The table below lists the change in volume per atom, distance to the site's neighbours and density of states near the Fermi level of 10 chlorine-doped crystals, calculated with PBE+D3(BJ) in VASP.

| crystal | crystal structure | defect | change in volume (%) | mean distance to neighbours (Å) | DOS within 0.4 eV of the Fermi level (states/eV per atom) |
|---|---|---|---|---|---|
| SnTeS | P3m1 | Cl-doped, cell of 24 atoms | 1.604 | 2.83 | 0.48 |
| Re2SeS3 | Pm | Cl-doped, cell of 24 atoms | 1.007 | 2.78 | 0.33 |
| SnO | P4/nmm | Cl-doped, cell of 32 atoms | 1.541 | 2.63 | 0.07 |
| Pt2TeS3 | P3m1 | Cl-doped, cell of 24 atoms | 2.244 | 2.61 | 0.28 |
| TaS2 | R-3m | Cl-doped, cell of 24 atoms | 1.376 | 2.61 | 0.46 |
| PtSe2 | CdI2 type | Cl-doped, −1.5% biaxial strain in the (0001) plane, cell of 27 atoms | 0.660 | 2.58 | 0.30 |
| NbWSe2S2 | P3m1 | Cl-doped, cell of 24 atoms | 0.448 | 2.55 | 0.29 |
| TiSeS | P3m1 | Cl-doped, cell of 36 atoms | 0.395 | 2.51 | 0.31 |
| NbMo3Se8 | Pmm2 | Cl-doped, cell of 24 atoms | −1.439 | 2.47 | 0.35 |
| VSeS | P6_3mc | Cl-doped, cell of 24 atoms | 1.758 | 2.46 | 0.61 |

Of all the crystals in the table, Cl-doped VSeS has the highest density of states near the Fermi level (0.61 states/eV per atom) and Cl-doped SnO has the lowest density of states near the Fermi level (0.07 states/eV per atom). Set against the distance to the site's neighbours, the density of states near the Fermi level of these crystals shows no evident trend. The 7 crystals that contain sulfur have a mean density of states near the Fermi level of 0.39 states/eV per atom, compared with 0.24 states/eV per atom for the rest. Compare Cl-doped NbMo3Se8 (distance to the site's neighbours 2.47 Å, density of states near the Fermi level 0.35 states/eV per atom) with Cl-doped VSeS (distance to the site's neighbours 2.46 Å, density of states near the Fermi level 0.61 states/eV per atom). The distance to the site's neighbours nearly agrees, while the density of states near the Fermi level does not.